### Calculated density of states near the Fermi level, density and lattice parameter a for crystals of the CdI2 type

The values in the following table are density of states near the Fermi level, density and lattice parameter a for 10 crystals of the CdI2 type, all computed with PBEsol in GPAW.

| crystal | DOS within 0.2 eV of the Fermi level (states/eV per atom) | density (g/cm³) | a (Å) |
|---|---|---|---|
| Ag2F | 0.124 | 9.04 | 2.95 |
| ZnAl2 | 0.340 | 4.23 | 2.85 |
| NiGe2 | 0.352 | 7.66 | 3.07 |
| In2Au | 0.356 | 10.55 | 3.50 |
| Ta2Si | 0.421 | 12.54 | 3.29 |
| W2C | 0.467 | 17.04 | 3.03 |
| Cr2C | 0.730 | 6.72 | 2.80 |
| IrRu2 | 0.922 | 16.09 | 2.68 |
| Ta2Mo | 0.949 | 15.08 | 4.52 |
| PtRu2 | 1.028 | 15.79 | 2.70 |

The lattice parameter a is largest for Ta2Mo, with 4.52 Å, and smallest for IrRu2, with 2.68 Å. There is no clear link between density of states near the Fermi level and lattice parameter a in this set.